**Tabulated gap between filled and empty levels and change in volume per atom of sulfur-doped crystals that contain oxygen**

For 10 sulfur-doped crystals that contain oxygen, the gap between filled and empty levels and change in volume per atom were calculated with PBEsol in the unnamed plane-wave code. The values are collected in the following table.

| crystal | crystal structure | defect | gap between filled and empty levels (eV) | change in volume (%) |
|---|---|---|---|---|
| MgAl2O4 | spinel | S-doped, cell of 56 atoms | 4.22 | 2.159 |
| La2MgHfO6 | P2_1/c | S-doped, cell of 40 atoms | 3.86 | 2.944 |
| SrCa4O5 | C2/m | S-doped, cell of 30 atoms | 3.15 | 4.217 |
| NbInO4 | P2/c | S-doped, cell of 24 atoms | 2.52 | 4.512 |
| CaTa4O11 | P6_322 | S-doped, cell of 32 atoms | 2.48 | 1.764 |
| Ga4GeO8 | C2/m | S-doped, cell of 39 atoms | 2.11 | 1.468 |
| LiNbO3 | R3c | S-doped, cell of 40 atoms | 2.01 | 3.644 |
| MgTa2O6 | P4_2/mnm | S-doped, cell of 36 atoms | 2.01 | 3.150 |
| NiO | R-3m | S-doped, cell of 28 atoms | 0.45 | 3.182 |
| PbO2 | Pa-3 | S-doped, cell of 48 atoms | 0.06 | 1.381 |

The gap between filled and empty levels ranges from 0.06 eV for S-doped PbO2 to 4.22 eV for S-doped MgAl2O4. Here the change in volume per atom varies without clear regard to the gap between filled and empty levels.

S-doped NbInO4 and S-doped CaTa4O11 have nearly the same gap between filled and empty levels, 2.52 eV and 2.48 eV, but clearly different values of change in volume per atom, 4.512 % and 1.764 %. The mean gap between filled and empty levels is 3.36 eV among the 3 crystals that contain magnesium and 1.83 eV among the others.